**Calculated electron affinity, minimum direct gap and ionisation energy for films with (10-10) faces**

We run PBE0@PBE calculations in GPAW 26.7.0 on 10 films with (10-10) faces and collect their electron affinity, minimum direct gap and ionisation energy in the table below. The geometry comes from another method: we relax each crystal structure with PBEsol before computing anything else.

| crystal | crystal structure | film | electron affinity (eV) | minimum direct gap (eV) | ionisation energy (eV) |
|---|---|---|---|---|---|
| SiC(10-10) | wurtzite | 10.7 Å, H-capped | 1.6 | 4.737 | 5.9 |
| AlN(10-10) | wurtzite | 8.1 Å | 2.4 | 4.629 | 7.0 |
| MgS(10-10) | P6_3mc | 10.4 Å | 3.0 | 4.341 | 7.2 |
| ZnTe(10-10) | wurtzite | 3.7 Å | 2.5 | 3.786 | 6.2 |
| GaN(10-10) | wurtzite | 11.0 Å | 3.4 | 3.534 | 6.9 |
| AlSb(10-10) | wurtzite | 3.8 Å | 2.7 | 3.470 | 5.9 |
| GaP(10-10) | – | 10 Å, P at the surface | 3.2 | 2.907 | 6.0 |
| KMgSb(10-10) | P6_3mc | 4.2 Å | 2.1 | 2.808 | 4.3 |
| GaAs(10-10) | wurtzite | 6.9 Å | 3.3 | 2.433 | 5.7 |
| Ga2SbAs(10-10) | – | 8 Å, As at the surface | 3.8 | 2.025 | 5.8 |

When the ionisation energy goes up, the minimum direct gap mostly goes up with it. One exception shows up with GaN(10-10) and SiC(10-10): GaN(10-10) has the higher ionisation energy (6.9 eV against 5.9 eV), and still its minimum direct gap is smaller, 3.534 eV against 4.737 eV. MgS(10-10) has the highest ionisation energy in the table, 7.2 eV, and KMgSb(10-10) has the lowest, 4.3 eV.